Crystals that contain phosphorus: density, volume per atom and density of states near the Fermi level

We calculated the density, volume per atom and density of states near the Fermi level of 15 crystals that contain phosphorus with PW91, using VASP 6.6.1, and collected the results in the table below. The mean atomic mass is not a calculated result. It follows directly from the formula.

| crystal | density (g/cm³) | mean atomic mass (u) | volume per atom (Å³) | DOS within 0.2 eV of the Fermi level (states/eV per atom) |
|---|---|---|---|---|
| V6PN2 (P312) | 5.6 | 41 | 11.9 | 0.72 |
| NiP (Cmcm) | 6.0 | 45 | 12.4 | 0.48 |
| HfMoPC (P3m1) | 9.5 | 79 | 13.9 | 0.46 |
| WP (NiAs type) | 12.1 | 107 | 14.7 | 0.39 |
| WP (WC type) | 12.1 | 107 | 14.7 | 0.40 |
| WP (rock salt) | 11.6 | 107 | 15.4 | 1.12 |
| WP (wurtzite) | 10.8 | 107 | 16.5 | 0.65 |
| NbP (rock salt) | 6.2 | 62 | 16.5 | 0.77 |
| LaRu2P2 (I4/mmm) | 7.5 | 81 | 17.9 | 0.54 |
| Na2Re2AsP (P4mm) | 7.6 | 87 | 19.0 | 0.51 |
| WP (zinc blende) | 8.9 | 107 | 20.0 | 1.47 |
| GaInP2 (P4/mmm) | 4.9 | 62 | 20.8 | 0.34 |
| InP (rock salt) | 5.7 | 73 | 21.3 | 0.56 |
| CsMn2P2 (I4/mmm) | 4.7 | 61 | 21.5 | 0.71 |
| SnP (rock salt) | 5.7 | 75 | 22.0 | 0.34 |

The volume per atom and the density of states near the Fermi level appear unrelated in this table, at least in any clear way.